The table below lists the transverse speed of sound and heat capacity at 300 K of 10 crystals of three elements, all calculated with PBEsol in VASP.

```
crystal                transverse speed of sound (km/s)  isobaric heat capacity at 300 K (J/(K·mol of atoms))
ZrTa2B6 (R-3m)                                     4.72                                                 16.43
GaIn3N4 (P-4m2)                                    3.01                                                 19.31
LiAl2Pt (Heusler)                                  2.98                                                 22.07
MgGeS3 (R-3)                                       3.14                                                 22.68
Mg3CdTe4 (P-43m)                                   1.67                                                 23.72
ScZrRu2 (P4/mmm)                                   3.09                                                 23.87
Al2CuPt (P-6m2)                                    2.38                                                 23.91
KLiTe (P6_3/mmc)                                   2.10                                                 23.92
LuAuSn (half-Heusler)                              2.02                                                 24.75
Ag4Br3Cl (Pm-3m)                                   1.22                                                 26.28
```

Crystals with a higher heat capacity at 300 K mostly have a lower transverse speed of sound, though not in every case. MgGeS3 and GaIn3N4 go against it. The heat capacity at 300 K of MgGeS3 is higher than that of GaIn3N4 (22.68 J/(K·mol of atoms) and 19.31 J/(K·mol of atoms)), but the transverse speed of sound of MgGeS3 is higher: 3.14 km/s compared with 3.01 km/s. A similar heat capacity at 300 K doesn't mean a similar transverse speed of sound here. Mg3CdTe4 and ScZrRu2 have 23.72 J/(K·mol of atoms) and 23.87 J/(K·mol of atoms), but 1.67 km/s and 3.09 km/s.